The table lists the ionisation energy, mean nearest-neighbour distance, band gap and electron affinity of 10 films with (001) faces, calculated with r2SCAN in the unnamed plane-wave code.

```
crystal          crystal structure                     film  ionisation energy (eV)  mean nearest-neighbour distance (Å)  band gap (eV)  electron affinity (eV)
Ca2VN3(001)                   C2/c                    5.7 Å                   4.377                                 1.95            1.9                    2.51
InCl(001)                     Cmcm                    6.8 Å                   5.393                                 2.78            2.3                    3.08
HfO2(001)                   P2_1/c                   13.2 Å                   7.361                                 2.02            4.3                    3.09
LiAgCl2(001)                     –  11 Å, Li at the surface                   5.715                                 2.56            2.6                    3.09
ZrTiO4(001)                   P2/c                    7.6 Å                   6.380                                 1.92            2.9                    3.52
PbSe(001)                rock salt                    9.2 Å                   4.628                                 2.99            1.1                    3.55
ScAl2InO6(001)              P2_1/c                    7.7 Å                   6.126                                 1.83            2.1                    4.05
MgTe(001)                rock salt                    9.0 Å                   5.268                                 2.90            1.1                    4.20
Al2Ga2GeO8(001)               C2/m                   22.9 Å                   6.993                                 1.83            2.2                    4.80
ZnMoO4(001)                   P2/c                    7.3 Å                   7.897                                 1.82            2.7                    5.23
```

The highest ionisation energy in the table belonged to ZnMoO4(001) (7.897 eV), the lowest to Ca2VN3(001) (4.377 eV). The band gap mostly rose with the ionisation energy across the table.

ScAl2InO6(001) (ionisation energy 6.126 eV, band gap 2.1 eV) and InCl(001) (ionisation energy 5.393 eV, band gap 2.3 eV) did not fit: the crystal with the higher ionisation energy had the smaller band gap. The 5 crystals that contain oxygen had a mean ionisation energy of 6.951 eV. The others had a mean of 5.076 eV.